## Electron affinity, ionisation energy and minimum direct gap of films with (100) faces

Here are 11 films with (100) faces with their electron affinity, ionisation energy and minimum direct gap. The values come from PBE+D3 calculations run in SIESTA. Before these calculations, the structures had been relaxed with PBEsol.

| crystal | crystal structure | film | electron affinity (eV) | ionisation energy (eV) | minimum direct gap (eV) |
|---|---|---|---|---|---|
| Mg2SiSnN4(100) | I-4 | 9.4 Å | 4.80 | 5.0 | 0.20 |
| MgCd4Se4S(100) | Imm2 | 6.4 Å | 3.73 | 5.5 | 1.73 |
| MgHg4S5(100) | I-4m2 | 4.1 Å | 3.66 | 5.4 | 1.78 |
| AlGaInSb3(100) | Imm2 | 4.4 Å | 3.64 | 4.7 | 1.04 |
| SiGeSn(100) | Imm2 | 8.3 Å, H-capped | 3.59 | 4.4 | 0.83 |
| In5SbAs4(100) | I-4m2 | 4.4 Å | 3.47 | 4.7 | 1.27 |
| CsPbBr3(100) | I4/mcm | 8.1 Å | 3.32 | 5.9 | 2.61 |
| Zn5Te4Se(100) | Imm2 | 6.4 Å | 3.31 | 5.2 | 2.07 |
| GaAlN2(100) | Pmn2_1 | 9.4 Å | 3.25 | 5.8 | 2.53 |
| Al2O3(100) | C2/m | 11.5 Å | 2.55 | 7.0 | 4.54 |
| MgSiN2(100) | Pna2_1 | 7.9 Å | 2.35 | 4.6 | 2.32 |

Of all the crystals here, Mg2SiSnN4(100) has the smallest minimum direct gap, 0.20 eV, and Al2O3(100) the largest, 4.54 eV. Electron affinity and minimum direct gap tend to move in opposite directions here. The crystals with a larger electron affinity mostly show a smaller minimum direct gap. This does not hold for MgCd4Se4S(100) and SiGeSn(100), though: the electron affinity of MgCd4Se4S(100) is larger (3.73 eV compared with 3.59 eV), yet its minimum direct gap is larger than that of SiGeSn(100) (1.73 eV compared with 0.83 eV). The 3 crystals that contain aluminium have a mean minimum direct gap of 2.70 eV, the others one of 1.60 eV.